For 17 films that contain arsenic, the minimum direct gap and ionisation energy were calculated with HSEsol, using VASP, and are collected in the table that follows. Before these calculations, the structures were relaxed with a different method, r2SCAN.

| crystal | crystal structure | film | minimum direct gap (eV) | ionisation energy (eV) |
|---|---|---|---|---|
| RbPb2AsBr2(11-20) | P-6m2 | 4.3 Å | 2.03 | 4.8 |
| KHgAs(11-20) | P6_3/mmc | 9.0 Å | 1.41 | 4.3 |
| AlAs(110) | zinc blende | 10.0 Å | 1.92 | 5.8 |
| Al2Ga3SbAs3N3(10-10) | P31m | 10.3 Å | 1.15 | 5.1 |
| B3SbAs2(010) | Imm2 | 15.7 Å | 1.78 | 5.2 |
| GaIn4As5(100) | I-4 | 14.2 Å | 1.36 | 5.0 |
| NaBeAs(11-20) | P6_3/mmc | 9.6 Å | 2.15 | 5.0 |
| InAs(11-20) | wurtzite | 6.4 Å | 1.76 | 5.7 |
| AlIn2As3(100) | I-4m2 | 6.3 Å | 1.40 | 5.5 |
| GaIn2AsP2(010) | Cc | 12.3 Å | 1.77 | 5.6 |
| KSnAs(10-10) | P6_3mc | 3.6 Å | 1.30 | 4.6 |
| AlInAs2(11-20) | P3m1 | 8.3 Å | 2.13 | 5.7 |
| Al3AsPN(11-20) | P3m1 | 5.5 Å | 1.43 | 5.8 |
| AlGaSbAs(11-20) | R3m | 6.3 Å | 0.83 | 5.4 |
| MgSiAs2(110) | I-42d | 6.3 Å | 0.97 | 5.5 |
| Al3As2P(11-20) | P3m1 | 9.9 Å | 1.73 | 6.0 |
| Ga2In2SbAs3(010) | Cm | 8.4 Å | 1.51 | 5.3 |

No clear tendency links the minimum direct gap with the ionisation energy in this set of crystals. Among these crystals, Al3As2P(11-20) has the highest ionisation energy and KHgAs(11-20) the lowest. A comparison of KHgAs(11-20) and Al3AsPN(11-20) is instructive. Their minimum direct gaps nearly coincide, at 1.41 eV and 1.43 eV, while their ionisation energies are 4.3 eV and 5.8 eV.